## Minimum direct gaps of crystals that contain chlorine

Below are minimum direct gaps for 11 crystals that contain chlorine. The values were computed with PBE, using Quantum ESPRESSO. Before these calculations, all structures had been relaxed with r2SCAN. Mean atomic masses are taken from the formulas, not from the calculations.

| crystal | mean atomic mass (u) | minimum direct gap (eV) |
|---|---|---|
| Ag2PtCl6 (Fm-3m) | 69 | 1.376 |
| K2PdCl4 (P4/mmm) | 47 | 1.500 |
| Li2PtCl6 (Fm-3m) | 47 | 1.575 |
| CsInCl2 (Cmcm) | 80 | 1.652 |
| K2PtCl6 (Fm-3m) | 54 | 1.726 |
| Rb2PtCl6 (Fm-3m) | 64 | 1.821 |
| NaAsNCl (R3m) | 37 | 1.842 |
| RbAgCl2 (P-3m1) | 66 | 2.640 |
| CsAgCl2 (P-3m1) | 78 | 2.688 |
| KAgCl2 (P-3m1) | 54 | 2.739 |
| CsNaCl2 (Cmcm) | 57 | 4.834 |

The minimum direct gap of CsNaCl2, 4.834 eV, is the largest in the table. That of Ag2PtCl6, 1.376 eV, is the smallest. No clear connection between minimum direct gap and mean atomic mass is apparent here. The series KAgCl2 2.739 eV, RbAgCl2 2.640 eV, CsAgCl2 2.688 eV replaces one element by the next below it in its group. The minimum direct gap rises at some steps and falls at others.